The surface energy and work function given here for 7 films with (10-10) faces are results of r2SCAN calculations run in the unnamed code.

```
crystal         crystal structure    film  surface energy (J/m²)  work function (eV)
CaMg2(10-10)             P6_3/mmc  16.2 Å                  0.692                3.19
CdCN2(10-10)                 R-3m   5.1 Å                  1.064                4.68
Pd(10-10)                     hcp   7.1 Å                  1.525                5.24
Ag2Pd7(10-10)               P-31m   8.3 Å                  1.591                4.61
Ni2Cu7(10-10)               P-31m  15.0 Å                  2.102                4.36
NiCu(10-10)                  R-3m   4.3 Å                  2.249                4.84
TaNb2N3(10-10)                R32   7.4 Å                  3.282                4.20
```

The work function ranges from 3.19 eV for CaMg2(10-10) to 5.24 eV for Pd(10-10). In this set, the work function does not follow the surface energy in any clear way.